For 15 films that contain manganese I calculated the work function and net spin moment per atom with LDA, running the calculations in SIESTA 5.4.2. The results are in the table that follows. All structures come from an earlier relaxation with PBE.

```
crystal         crystal structure                     film  work function (eV)  net moment per atom (μB)
NaMnP(100)                 P4/nmm                    7.5 Å                 3.1                      0.66
MnCoSi(100)                  Pnma                    5.7 Å                 3.9                      1.32
Nb5Mn3Fe2(010)                  –  11 Å, Fe at the surface                 4.2                      0.39
MnFeNi2(100)                I-4m2                    7.1 Å                 4.2                      1.92
NbMn(010)                       –  11 Å, Mn at the surface                 4.4                      0.38
MnCrTe2(110)               P4/mmm                   11.5 Å                 4.4                      2.14
MnNi2Sn(110)              Heusler                    8.6 Å                 4.5                      1.07
Mn3Sn(0001)              P6_3/mmc                    8.6 Å                 4.5                      1.67
MnNiAs(110)          half-Heusler                    6.0 Å                 4.5                      1.31
MnFeTe2(10-10)              P-3m1                    7.2 Å                 4.7                      1.33
Mn2GaSi(100)               Pmn2_1                    7.7 Å                 4.7                      1.24
MnZnPd4(010)               P2_1/m                    6.2 Å                 4.8                      0.80
MnZnTe2(10-10)              P-3m1                    3.6 Å                 4.8                      1.12
MnB(001)                     Pnma                    6.2 Å                 4.9                      0.74
MnPBr(100)                 Pca2_1                    8.8 Å                 6.0                      0.99
```

The net spin moment per atom ranges from 0.38 μB for NbMn(010) to 2.14 μB for MnCrTe2(110). As far as this table goes, the work function does not follow the net spin moment per atom in any recognisable way. Of the crystals in the table, 3 contain tellurium. Their mean net spin moment per atom is 1.53 μB, while the others average 1.04 μB.